The table lists the formation energy, density, mean nearest-neighbour distance and maximum zone-centre phonon frequency without LO shift of 17 crystals that contain lead, calculated with PET-OMat-S in UPET 0.3.1.

```
crystal              formation energy (eV/atom)  density (g/cm³)  mean nearest-neighbour distance (Å)  max. phonon at Γ, no LO shift (cm⁻¹)
ZnNi2Pb (Heusler)                          0.10            10.90                               2.6819                                 163.3
GaPb3 (Fm-3m)                              0.08             9.71                               3.3735                                  64.6
Au4SiPbP4 (Amm2)                          -0.03             9.18                               2.3696                                 503.7
GePb3C2 (P6_3mc)                           1.15             8.47                               2.4087                                 450.1
VPbSbN (P3m1)                             -0.18             7.90                               2.3225                                 523.0
Ge3Pb4C (Amm2)                             0.63             7.39                               2.5668                                 393.4
Sc2ZnPb (P4/mmm)                          -0.33             6.94                               2.9972                                 214.3
SnPb2TeS2 (Immm)                          -0.43             6.92                               3.0020                                 177.3
Ge3Pb (C2/m)                               0.18             6.20                               2.5738                                 251.2
Hg2Pb4SeS5 (P3m1)                         -0.31             6.08                               2.7480                                 243.9
CdPbSeS (P6_3mc)                          -0.50             5.99                               2.6953                                 207.2
BePbS2 (I4/mcm)                           -0.57             5.95                               2.3986                                 477.2
Mg2PbSe3 (P-3m1)                          -0.98             5.72                               2.8281                                 293.2
BePbS2 (P4/mmm)                            0.00             5.52                               2.7423                                 262.1
La2SnPbS6 (P2_1/c)                        -1.22             5.13                               2.6854                                 272.0
ZnSnPbCl6 (P312)                          -1.19             4.04                               2.6070                                 244.4
CsLiPb2Cl6 (P4/mmm)                       -1.47             3.46                               3.0534                                 249.2
```

The density of ZnNi2Pb, 10.90 g/cm³, is the highest value in the table, and that of CsLiPb2Cl6, 3.46 g/cm³, is the lowest. As a tendency, the formation energy increases with the density, so crystals with a higher density mostly show a higher formation energy. SnPb2TeS2 and BePbS2 (P4/mmm) break the pattern. The density is 6.92 g/cm³ for SnPb2TeS2 and 5.52 g/cm³ for BePbS2 (P4/mmm), yet the formation energy of SnPb2TeS2, -0.43 eV/atom, is lower than the 0.00 eV/atom of BePbS2 (P4/mmm). Au4SiPbP4 and Ge3Pb form another exception: Au4SiPbP4 has the higher density (9.18 g/cm³ against 6.20 g/cm³), but its formation energy of -0.03 eV/atom is lower than the 0.18 eV/atom of Ge3Pb. For the 3 crystals that contain tin, the mean density comes to 5.36 g/cm³. The remaining crystals have a mean of 7.10 g/cm³.